## Indium-doped crystals that contain copper compared by change in volume per atom, density of states near the Fermi level and distance to the site's neighbours

What follows is a table of 6 indium-doped crystals that contain copper. For each, the change in volume per atom, density of states near the Fermi level and distance to the site's neighbours come from calculations with HSE06, carried out in the unnamed code.

```
crystal,crystal structure,defect,change in volume (%),DOS within 0.4 eV of the Fermi level (states/eV per atom),mean distance to neighbours (Å)
Cu3Au,Cu3Au type,"In-doped, cell of 32 atoms",0.8,0.24,2.7031
Al3Cu2,P-3m1,"In-doped, cell of 30 atoms",1.9,0.22,2.6149
Cu2GeS3,Imm2,"In-doped, cell of 30 atoms",1.7,0.16,2.4717
CuSn2Sb3,Cc,"In-doped, cell of 36 atoms",-0.3,0.15,2.8304
Ca2CuO3,Immm,"In-doped, cell of 30 atoms",3.5,0.11,2.0362
Sr2Cu3O5,Cmmm,"In-doped, cell of 40 atoms",1.7,0.11,2.0619
```

The largest change in volume per atom belongs to In-doped Ca2CuO3 (3.5 %), while In-doped CuSn2Sb3 has the smallest (−0.3 %). Crystals with a larger distance to the site's neighbours tend to have a smaller change in volume per atom. Compare In-doped Al3Cu2 and In-doped Sr2Cu3O5: the distance to the site's neighbours is larger for In-doped Al3Cu2 (2.6149 Å, against 2.0619 Å), while the change in volume per atom is larger (1.9 %, against 1.7 %).